### Ionisation energy, electron affinity and minimum direct gap across a set of films that contain indium

I ran r2SCAN calculations in the unnamed plane-wave code for 15 films that contain indium, and the table gives the resulting ionisation energy, electron affinity and minimum direct gap.

```
crystal             crystal structure    film  ionisation energy (eV)  electron affinity (eV)  minimum direct gap (eV)
AlGa2In2Sb5(11-20)                R3m   4.5 Å                     5.1                     3.7                      1.6
AlInO3(11-20)                     R3c   7.8 Å                     6.8                     4.4                      2.4
AlInBAs3(100)                    Imm2   3.8 Å                     4.7                     3.8                      0.9
GaInS3(11-20)                     R3c   6.4 Å                     6.5                     4.9                      1.6
InAs(10-10)                  wurtzite   7.4 Å                     5.1                     4.0                      1.1
Ga2InB2Sb5(11-20)                 R3m   8.2 Å                     4.7                     4.3                      0.6
AlGaInAs3(10-10)               P6_3mc   3.5 Å                     5.3                     3.4                      1.9
In3Sb2As(010)                    Imm2  20.7 Å                     4.8                     4.4                      0.4
GaInF6(11-20)                     R-3  10.3 Å                    10.1                     6.0                      4.2
Al2GaIn2P5(11-20)                 R3m   6.0 Å                     5.7                     4.8                      0.9
In2O3(0001)                      R-3c   9.7 Å                     6.6                     4.6                      2.0
Sc4InN5(110)                   I4/mmm   9.1 Å                     3.9                     2.7                      1.2
InP(11-20)                   wurtzite  10.4 Å                     5.5                     3.9                      1.7
InSb(110)                 zinc blende   9.1 Å                     4.8                     3.8                      1.1
In5AsP3N(010)                    Imm2   4.1 Å                     5.1                     4.4                      0.7
```

The smallest electron affinity belonged to Sc4InN5(110) (2.7 eV) and the largest electron affinity to GaInF6(11-20) (6.0 eV). Crystals with a higher ionisation energy mostly had a larger electron affinity as well. One exception was AlGaInAs3(10-10): its ionisation energy was higher than that of Ga2InB2Sb5(11-20) (5.3 eV against 4.7 eV), yet its electron affinity was smaller (3.4 eV against 4.3 eV).